Table of volume per atom and band gap: crystals of space group I-42m that contain oxygen

I used the unnamed code with PBEsol to calculate the volume per atom and band gap of the 8 crystals of space group I-42m that contain oxygen in this table.

```json
[
  {"crystal": "LaScGa2O6", "volume per atom (Å³)": 10.89, "band gap (eV)": 3.198},
  {"crystal": "BaCaHf2O6", "volume per atom (Å³)": 13.53, "band gap (eV)": 4.112},
  {"crystal": "TaNb3Ga4O16", "volume per atom (Å³)": 12.16, "band gap (eV)": 1.827},
  {"crystal": "SrZr2PbO6", "volume per atom (Å³)": 13.81, "band gap (eV)": 3.342},
  {"crystal": "LaLuTi2O6", "volume per atom (Å³)": 11.44, "band gap (eV)": 0.000},
  {"crystal": "CaZr2PbO6", "volume per atom (Å³)": 13.41, "band gap (eV)": 3.285},
  {"crystal": "K3VO4", "volume per atom (Å³)": 19.82, "band gap (eV)": 3.753},
  {"crystal": "BaZr2PbO6", "volume per atom (Å³)": 14.25, "band gap (eV)": 3.287}
]
```

The band gap ranges from 0.000 eV for LaLuTi2O6 to 4.112 eV for BaCaHf2O6. On the whole, the band gap is larger where the volume per atom is larger. BaZr2PbO6 and BaCaHf2O6 go against this. BaZr2PbO6 has the larger volume per atom of the two, 14.25 Å³ compared with 13.53 Å³, but its band gap, 3.287 eV, is smaller than the 4.112 eV of BaCaHf2O6.